# Films with (10-10) faces: surface energy, minimum direct gap and mean nearest-neighbour distance

For 7 films with (10-10) faces, we calculated the surface energy, minimum direct gap and mean nearest-neighbour distance with PBEsol in GPAW 26.7.0, and the results are collected in the table below.

| crystal | crystal structure | film | surface energy (J/m²) | minimum direct gap (eV) | mean nearest-neighbour distance (Å) |
|---|---|---|---|---|---|
| CuCl(10-10) | wurtzite | 9.7 Å | -0.09 | 1.237 | 2.261 |
| CdTe(10-10) | wurtzite | 15.8 Å | 0.25 | 1.131 | 2.768 |
| CdPb2SeS2(10-10) | P-3m1 | 10.7 Å | 0.46 | 0.791 | 2.707 |
| GaF3(10-10) | R-3c | 4.3 Å | 0.46 | 4.255 | 1.868 |
| ZnO(10-10) | wurtzite | 5.6 Å | 0.94 | 1.277 | 1.873 |
| BaSr2O3(10-10) | P-3m1 | 6.4 Å | 1.29 | 0.631 | 2.329 |
| Li3P(10-10) | P6_3/mmc | 14.6 Å | 1.51 | 0.416 | 2.382 |

There is a clear tendency for the minimum direct gap to be smaller in crystals whose mean nearest-neighbour distance is larger. One departure from this trend involves CdTe(10-10) and BaSr2O3(10-10): although the mean nearest-neighbour distance of CdTe(10-10) is larger (2.768 Å versus 2.329 Å), its minimum direct gap, 1.131 eV, is larger than that of BaSr2O3(10-10), 0.631 eV. Among the crystals listed, the largest minimum direct gap is found for GaF3(10-10), at 4.255 eV, while Li3P(10-10) has the smallest, at 0.416 eV.